### Density of states near the Fermi level and mean nearest-neighbour distance for a set of crystals of three elements

The table lists 18 crystals of three elements together with their density of states near the Fermi level and mean nearest-neighbour distance, calculated with PBEsol in VASP. Unlike the other columns, the mean atomic mass is obtained from the formula and not from calculation.

| crystal | structure | DOS within 0.2 eV of the Fermi level (states/eV per atom) | mean atomic mass (u) | mean nearest-neighbour distance (Å) |
|---|---|---|---|---|
| Hf2In3Au3 | Amm2 | 0.49 | 162 | 2.89 |
| Mn2Au3Rh3 | P-4m2 | 1.01 | 126 | 2.71 |
| GePb3C2 | P3m1 | 0.22 | 120 | 2.36 |
| AlAuPd6 | P4/mmm | 0.92 | 108 | 2.71 |
| Cd3TeSe2 | Immm | 0.26 | 104 | 2.81 |
| CdSiSb2 | P4/mmm | 0.47 | 96 | 3.02 |
| Cu5AuSn2 | Amm2 | 0.26 | 94 | 2.63 |
| TaIrO4 | Cmmm | 0.25 | 73 | 2.00 |
| Si2GeSn | R3m | 0.07 | 62 | 2.45 |
| VBiO3 | P4mm | 0.45 | 62 | 2.01 |
| ScInP2 | P4/mmm | 0.34 | 55 | 2.67 |
| Al4CoRu | R-3m | 0.50 | 45 | 2.44 |
| Al2NiCu | P2/m | 0.36 | 44 | 2.53 |
| ErTiC4 | Pmmm | 0.89 | 44 | 1.84 |
| CaBAs | C2/m | 0.72 | 42 | 2.26 |
| TiNbC2 | R-3m | 0.32 | 41 | 2.18 |
| CrMoO6 | Pmm2 | 0.17 | 30 | 1.72 |
| ScMnO3 | P6_3/mmc | 0.13 | 30 | 1.95 |

The mean nearest-neighbour distance ranges from 1.72 Å for CrMoO6 to 3.02 Å for CdSiSb2. Crystals with a higher mean atomic mass tend to have a larger mean nearest-neighbour distance as well. Of TaIrO4 and Al2NiCu, it is TaIrO4 that has the higher mean atomic mass (73 u, against 44 u for Al2NiCu). Its mean nearest-neighbour distance, however, is smaller: 2.00 Å against 2.53 Å. Another case of this kind concerns GePb3C2 and ScInP2. Although the mean atomic mass of GePb3C2 (120 u) is higher than that of ScInP2 (55 u), the mean nearest-neighbour distance of GePb3C2, 2.36 Å, is smaller than the 2.67 Å found for ScInP2.